**Results for crystals that contain rubidium: mean nearest-neighbour distance, density and formation energy**

For 12 crystals that contain rubidium, the mean nearest-neighbour distance, density and formation energy were calculated with PET-MAD-S 1.6 in UPET. The results are given in the following table. Unlike the other columns, the mean atomic mass derives from the chemical formula alone.

```
crystal      structure  mean nearest-neighbour distance (Å)  density (g/cm³)  formation energy (eV/atom)  mean atomic mass (u)
Rb2Pb2H5Br      P4/mmm                               2.5089            4.713                     -0.2096                  67.0
RbYCdN2           Ima2                               2.4351            4.264                     -0.3923                  63.0
RbCu3S2           C2/m                               2.4456            5.059                     -0.5976                  56.7
Rb4SnS4          P-43m                               2.8317            3.190                     -1.1752                  65.4
CsRbInAuCl6      F-43m                               2.7895            4.265                     -1.5177                  74.3
CsRbPb2Br6      P4/mmm                               3.2001            4.438                     -1.5641                 111.2
Rb2LiRhCl6       P-3m1                               2.5975            3.238                     -1.7375                  49.3
Rb2IBr          P4/mmm                               3.6886            3.971                     -1.9461                  94.4
Rb2CuBiF6       P4/mmm                               2.3529            5.056                     -2.4116                  55.7
CsRbInAgF6       F-43m                               2.3351            5.059                     -2.6430                  55.5
Rb2GeF6          Fm-3m                               2.0754            3.865                     -3.0233                  39.7
CsRbTiF6          P3m1                               2.1389            4.075                     -3.5675                  42.2
```

Of the crystals in the table, Rb2IBr has the largest mean nearest-neighbour distance, at 3.6886 Å, and Rb2GeF6 has the smallest, at 2.0754 Å. The data indicate that mean nearest-neighbour distance and mean atomic mass tend to increase together. A larger mean nearest-neighbour distance is mostly accompanied by a higher mean atomic mass. The tendency is not followed by Rb2LiRhCl6 and RbYCdN2. Here Rb2LiRhCl6 has the larger mean nearest-neighbour distance, 2.5975 Å compared with 2.4351 Å, while its mean atomic mass of 49.3 u is lower than the value of 63.0 u for RbYCdN2.